Calculations with MACE-MPA-0 in MACE provide the mean nearest-neighbour distance and surface energy of the 10 films with (100) faces shown in the table below.

```
crystal          crystal structure    film  mean nearest-neighbour distance (Å)  surface energy (J/m²)
TiO2(100)                   rutile   9.2 Å                                1.857                   0.56
NbCr2WN2(100)               P4/nmm   7.5 Å                                2.031                   2.51
Zr2Ti2NbN5(100)               C2/m   8.9 Å                                2.086                   2.38
MgZn4S5(100)                   I-4   4.3 Å                                2.254                   0.62
GaNi2As(100)                Pmn2_1   3.4 Å                                2.344                   0.90
Zn2CdS3(100)                 I-4m2   7.9 Å                                2.355                   0.38
Ni2SiGe(100)                  P2_1  14.0 Å                                2.376                   0.72
CoGe(100)                     C2/m  11.3 Å                                2.379                   1.71
TaV(100)                      Cmmm   4.8 Å                                2.598                   2.46
AlGa2Sb3(100)                 Imm2   6.6 Å                                2.646                   0.45
```

In these data, knowledge of the surface energy gives little indication of the mean nearest-neighbour distance.